Calculated band gaps of crystals of space group Cm that contain arsenic

The table lists the band gaps of 17 crystals of space group Cm that contain arsenic, calculated with r2SCAN in GPAW 26.7.0. All calculations start from structures previously relaxed with PBEsol. The column for mean atomic mass is derived from the formula alone.

```
crystal,band gap (eV),mean atomic mass (u)
AlGaIn2Sb3As,0.559,95.82
Ga3SbAsP,0.882,72.80
Ca2Si2AsP2Cl3,0.187,37.95
Ga3In3As2P4,0.802,68.95
Al3SbAsP,1.169,51.43
Ga7SbAs2P4,1.158,63.11
Al2GaAs2P,1.768,50.75
Ga3In3AsP5,0.879,65.29
AlBAs2,0.000,46.91
Ga3AsP2,1.768,57.67
InB5As6,0.837,51.53
Ga3In3Sb2As4,0.177,91.40
In3SbAsP,0.156,95.35
Al3InAs3P,1.752,56.44
Al3GaInAs5,1.494,64.01
AlGa2In2BAs6,0.635,71.37
Al2SbAs2P,0.159,59.42
```

The mean atomic mass does not follow the band gap in any clear way. In3SbAsP and Al2SbAs2P have nearly the same band gap (0.156 eV and 0.159 eV) but clearly different mean atomic masses (95.35 u and 59.42 u).